# Computed mean nearest-neighbour distance, effective electron mass, effective hole mass and formation energy of crystals of space group Cmc2_1

For 18 crystals of space group Cmc2_1, the mean nearest-neighbour distance, effective electron mass, effective hole mass and formation energy were calculated with PBEsol using VASP 6.6.1, and the results are collected in the table.

| crystal | mean nearest-neighbour distance (Å) | electron mass (mₑ) | hole mass (mₑ) | formation energy (eV/atom) |
|---|---|---|---|---|
| CsKS3 | 2.559 | 0.698 | 3.08 | -0.854 |
| Cs2Se3 | 2.851 | 0.488 | 1.59 | -0.838 |
| Ti3N2O3 | 1.921 | 1.268 | 1.39 | -2.426 |
| CsRbSe3 | 2.827 | 0.451 | 1.38 | -0.808 |
| Rb2Se3 | 2.804 | 0.495 | 1.33 | -0.797 |
| Mg2AsN3 | 1.884 | 0.271 | 1.29 | -0.607 |
| YAl2N3 | 1.947 | 0.590 | 1.28 | -1.538 |
| Ag5AsS4 | 2.398 | 0.221 | 0.91 | -0.077 |
| Li2SnS3 | 2.385 | 0.459 | 0.70 | -0.910 |
| Li2GeS3 | 2.261 | 0.663 | 0.65 | -0.910 |
| Si3GeC2 | 1.974 | 0.302 | 0.57 | 0.090 |
| AlGa2N3 | 1.909 | 0.226 | 0.54 | -0.922 |
| BaCa2P2 | 2.923 | 0.353 | 0.52 | -1.098 |
| Ba2YInSe5 | 2.797 | 0.196 | 0.44 | -1.654 |
| Sc2AlN3 | 1.964 | 0.478 | 0.41 | -1.721 |
| GeSnS2 | 2.470 | 0.301 | 0.33 | -0.354 |
| Ga2InN3 | 1.982 | 0.110 | 0.31 | -0.417 |
| In3AsP2 | 2.559 | 0.027 | 0.08 | -0.193 |

Ti3N2O3 gave the largest effective electron mass of all the crystals listed (1.268 mₑ), and In3AsP2 gave the smallest effective electron mass (0.027 mₑ). On the whole, the effective electron mass was larger where the effective hole mass was larger, although the tendency was not strict. Ag5AsS4 did not follow this tendency. Its effective hole mass was larger than that of Sc2AlN3 (0.91 mₑ against 0.41 mₑ), yet its effective electron mass was smaller, at 0.221 mₑ against 0.478 mₑ.